Values of band gaps for crystals of space group Imm2 that contain oxygen

This table lists the band gaps of 10 crystals of space group Imm2 that contain oxygen, calculated with PBE in SIESTA. The structures used here come from an earlier relaxation with PBEsol. Unlike the other columns, the mean atomic mass is simply worked out from each formula. Some of these crystals exist only on paper, and calculations of this kind can't say whether all of them can be made.

| crystal | mean atomic mass (u) | band gap (eV) |
|---|---|---|
| ZnSiO3 | 28.3 | 2.693 |
| NaLaZr2O6 | 44.0 | 3.746 |
| Hf2Ti4TaNbO16 | 44.9 | 0.000 |
| BaCaZr2O6 | 45.6 | 3.709 |
| SrHfGa2O6 | 50.2 | 3.088 |
| HfSiGePbO8 | 51.2 | 0.571 |
| Hf2SiSnO8 | 52.6 | 2.473 |
| Nb2CO | 53.5 | 0.000 |
| Hf2WSiO8 | 58.1 | 0.000 |
| Ta2NbWO8 | 63.9 | 0.000 |

Crystals with a higher mean atomic mass tend to have a smaller band gap. Compare Hf2SiSnO8 with Hf2Ti4TaNbO16. Although the mean atomic mass of Hf2SiSnO8 is higher (52.6 u against 44.9 u), its band gap is larger, at 2.473 eV against 0.000 eV. The mean band gap is 0.000 eV across the 3 crystals that contain niobium, compared with 2.326 eV across the others.